# Data on densities of states near the Fermi level for crystals that contain carbon

Calculations with HSE06 in VASP 6.6.1 supplied the densities of states near the Fermi level shown here for 10 crystals that contain carbon. Geometries come from an earlier relaxation with r2SCAN. The mean atomic mass needs no calculation beyond the formula itself.

\begin{tabular}{lrr}
\hline
crystal & mean atomic mass (u) & DOS within 0.2 eV of the Fermi level (states/eV per atom) \\
\hline
W2C (P-31m) & 127 & 0.44 \\
Zr4CN (Cmmm) & 65 & 0.38 \\
Ge5C (I-4m2) & 63 & 0.01 \\
Ge3C (P-4m2) & 57 & 0.02 \\
Nb4CN3 (Cmmm) & 53 & 0.29 \\
Zr2Ti2CN3 (R3m) & 42 & 0.28 \\
Zr2Ti2C3N (R-3m) & 41 & 0.17 \\
Cr4BC (I422) & 38 & 0.47 \\
Si7C (R3) & 26 & 0.05 \\
Si4CN3 (Cmmm) & 21 & 0.21 \\
\hline
\end{tabular}

In this set, knowing the density of states near the Fermi level of a crystal says little about its mean atomic mass. Cr4BC has the highest density of states near the Fermi level in the table, at 0.47 states/eV per atom, and Ge5C the lowest, at 0.01 states/eV per atom.